The table below lists the ionisation energy and band gap of 6 films with (110) faces. All values were calculated with r2SCAN using VASP. Prior to these calculations, the structures had been relaxed with PBEsol.

```
crystal       crystal structure                    film  ionisation energy (eV)  band gap (eV)
NaBr(110)             rock salt                   4.2 Å                    6.50            4.7
AlN(110)            zinc blende                   6.2 Å                    5.98            3.0
SiC(110)            zinc blende         9.2 Å, H-capped                    5.31            2.4
Si(110)                    C2/m         6.5 Å, H-capped                    5.37            2.4
ScAlN2(110)              P4/mmm                   4.3 Å                    3.60            1.5
Al2GaN3(110)                  –  9 Å, Ga at the surface                    4.75            0.6
```

A tendency is seen for the ionisation energy to increase with the band gap: crystals with a larger band gap mostly show a higher ionisation energy. Comparison of ScAlN2(110) with Al2GaN3(110) shows a departure from this pattern. The band gap of ScAlN2(110) is larger (1.5 eV compared with 0.6 eV), whereas its ionisation energy is lower (3.60 eV compared with 4.75 eV).

The band gap ranges from 0.6 eV for Al2GaN3(110) to 4.7 eV for NaBr(110). The mean band gap is 1.7 eV among the 3 crystals that contain aluminium and 3.2 eV among the remaining ones.